**Fermi velocity and formation energy of crystals that contain nitrogen**

This report covers 10 crystals that contain nitrogen. Their Fermi velocity and formation energy were obtained from PBEsol calculations carried out with GPAW.

| crystal | structure | mean Fermi velocity (×10⁵ m/s) | formation energy (eV/atom) |
|---|---|---|---|
| Ba2N | R-3m | 2.81 | -0.485 |
| TiNbN2 | Pmm2 | 2.87 | -1.446 |
| ZrCrN2 | P-3m1 | 2.96 | -0.976 |
| LaInN2 | P4/mmm | 3.04 | -0.474 |
| Cu2NCl | C2 | 3.67 | 0.292 |
| VWN2 | P-6m2 | 4.46 | -0.888 |
| RuMoN2 | R-3m | 4.67 | 0.177 |
| HfMoCN | R3m | 5.22 | -0.844 |
| HfTiCN | R3m | 6.71 | -1.430 |
| AlBPN | Pmm2 | 8.37 | -0.405 |

The highest formation energy belongs to Cu2NCl (0.292 eV/atom), the lowest formation energy to TiNbN2 (-1.446 eV/atom). We looked for a trend between the Fermi velocity and the formation energy here and found none worth stating.